This table holds 17 crystals with the cubic perovskite structure. Each row gives the density of states near the Fermi level, band gap, density and lattice parameter a, calculated with LDA in VASP 6.6.1.

\begin{tabular}{lrrrr}
\hline
crystal & DOS within 0.2 eV of the Fermi level (states/eV per atom) & band gap (eV) & density (g/cm³) & a (Å) \\
\hline
BaInH3 & 0.396 & 0.0 & 5.8 & 4.19 \\
NbPbO3 & 0.374 & 0.0 & 8.8 & 4.03 \\
VAlO3 & 0.576 & 0.0 & 4.7 & 3.55 \\
BiFeO3 & 0.554 & 0.0 & 9.7 & 3.77 \\
TaPbO3 & 0.404 & 0.0 & 11.2 & 4.01 \\
MgNbO3 & 0.281 & 0.0 & 4.4 & 3.97 \\
BaMnO3 & 0.406 & 0.0 & 6.9 & 3.86 \\
BaFeO3 & 0.243 & 0.0 & 6.9 & 3.87 \\
NaMoS3 & 0.545 & 0.0 & 3.5 & 4.66 \\
SrRuO3 & 0.729 & 0.0 & 6.8 & 3.87 \\
AlGaO3 & 0.400 & 0.0 & 5.1 & 3.60 \\
BaVO3 & 0.322 & 0.0 & 6.8 & 3.87 \\
CaMnO3 & 0.420 & 0.0 & 4.8 & 3.68 \\
NaMoC3 & 0.687 & 0.0 & 3.9 & 4.06 \\
RuBiO3 & 0.810 & 0.0 & 10.0 & 3.90 \\
SrGeS3 & 0.456 & 0.0 & 4.0 & 4.72 \\
TiBiO3 & 0.467 & 0.0 & 8.6 & 3.89 \\
\hline
\end{tabular}

- Compare the density with the lattice parameter a. No clear trend links them in this set.
- The 3 crystals that contain bismuth have a mean density of 9.4 g/cm³. The others have a mean of 6.0 g/cm³.
- TaPbO3 has the highest density in the table, at 11.2 g/cm³. NaMoS3 has the lowest, at 3.5 g/cm³.